### Table of maximum atomic spin moment and gap between filled and empty levels for point defects in crystals that contain calcium

The table lists the maximum atomic spin moment and gap between filled and empty levels of 10 point defects in crystals that contain calcium, calculated with r2SCAN in VASP. All structures come from an earlier relaxation with PBEsol.

| crystal | crystal structure | defect | max. spin moment of an atom (μB) | gap between filled and empty levels (eV) |
|---|---|---|---|---|
| Ba2CaWO6 | I4/m | K-doped, cell of 30 atoms | 0.09 | 0.00 |
| CaH2CClO3 | C2/m | Cl vacancy, cell of 31 atoms | 0.12 | 0.03 |
| Na3CaLuSe4 | P-43m | Na-on-Lu antisite, cell of 36 atoms | 0.20 | 0.00 |
| CaLi2GeSO3 | Cm | Sb-doped, cell of 32 atoms | 0.20 | 0.71 |
| CaMg4O5 | R-3m | Ca vacancy, cell of 39 atoms | 0.22 | 0.00 |
| CaV2O6 | C2/m | Ti-doped, cell of 27 atoms | 0.47 | 0.58 |
| CaTiSiO5 | C2/c | Ca vacancy, cell of 31 atoms | 0.51 | 0.65 |
| BaCaTi2O6 | Amm2 | N-doped, cell of 30 atoms | 0.51 | 0.63 |
| CaSO4 | Cmcm | S vacancy, cell of 35 atoms | 1.29 | 1.91 |
| CaF2 | fluorite | Co-doped, cell of 24 atoms | 2.79 | 2.95 |

The maximum atomic spin moment and the gap between filled and empty levels mostly rise together across the table. Ti-doped CaV2O6 runs against this: its maximum atomic spin moment is larger than that of Sb-doped CaLi2GeSO3 (0.47 μB against 0.20 μB), yet its gap between filled and empty levels is smaller (0.58 eV against 0.71 eV).